Calculated formation energy and minimum optical phonon frequency of crystals that contain germanium

Using SIESTA and WC, we calculated the formation energy and minimum optical phonon frequency for 7 crystals that contain germanium, and the table shows the results.

```
crystal     structure  formation energy (eV/atom)  min. optical phonon at Γ (cm⁻¹)
Ge3N4          P6_3/m                       -0.22                             86.7
Zn2Ge    antifluorite                        0.17                            164.1
MgGeH6            R-3                        0.12                            195.4
Nb4GeC3         P-43m                        0.15                            108.9
HfGeO4           Cmmm                       -2.56                            114.3
MgGeN2            R3m                       -0.57                            146.4
NaGe2       CdI2 type                       -0.05                            113.5
```

Zn2Ge has the highest formation energy in the table, at 0.17 eV/atom, and HfGeO4 the lowest, at -2.56 eV/atom. In this table, formation energy and minimum optical phonon frequency show no clear connection.